## Computed electron affinity, ionisation energy and band gap of films that contain selenium

We calculated the electron affinity, ionisation energy and band gap of 8 films that contain selenium with LDA. The calculations were run in GPAW, and the results are collected in the table below. Before these calculations, the structures had been relaxed with another method, PBE.

```json
[
  {"crystal": "Zn2CdSe2S(010)", "crystal structure": "Cm", "film": "4.1 Å", "electron affinity (eV)": 3.764, "ionisation energy (eV)": 6.129, "band gap (eV)": 2.4},
  {"crystal": "SnPbSe2(100)", "crystal structure": "P4/nmm", "film": "8.7 Å", "electron affinity (eV)": 3.998, "ionisation energy (eV)": 4.745, "band gap (eV)": 0.7},
  {"crystal": "Ge3TeSeS(010)", "crystal structure": "Cm", "film": "4.0 Å", "electron affinity (eV)": 4.043, "ionisation energy (eV)": 5.118, "band gap (eV)": 1.1},
  {"crystal": "Nb2Se3(010)", "crystal structure": "P2_1/m", "film": "5.2 Å", "electron affinity (eV)": 4.728, "ionisation energy (eV)": 5.017, "band gap (eV)": 0.3},
  {"crystal": "GaCuSe2(110)", "crystal structure": "I-42d", "film": "6.0 Å", "electron affinity (eV)": 4.833, "ionisation energy (eV)": 5.588, "band gap (eV)": 0.8},
  {"crystal": "Cd2HgSeS2(11-20)", "crystal structure": "P3m1", "film": "8.5 Å", "electron affinity (eV)": 4.920, "ionisation energy (eV)": 5.981, "band gap (eV)": 1.1},
  {"crystal": "ZnHg2SeS2(11-20)", "crystal structure": "P3m1", "film": "8.3 Å", "electron affinity (eV)": 4.990, "ionisation energy (eV)": 5.912, "band gap (eV)": 0.9},
  {"crystal": "Zr2SeO3(010)", "crystal structure": "–", "film": "10 Å, Se at the surface", "electron affinity (eV)": 5.016, "ionisation energy (eV)": 6.719, "band gap (eV)": 1.7}
]
```

The band gap and the ionisation energy tend to go together here. Where the band gap is larger, the ionisation energy is mostly higher as well. Ge3TeSeS(010) and ZnHg2SeS2(11-20) show an exception. The band gap is larger for Ge3TeSeS(010) (1.1 eV, against 0.9 eV for ZnHg2SeS2(11-20)), yet the ionisation energy of Ge3TeSeS(010) is lower: 5.118 eV against 5.912 eV. Of the crystals listed, Zr2SeO3(010) has the highest ionisation energy, at 6.719 eV, and SnPbSe2(100) has the lowest ionisation energy, at 4.745 eV.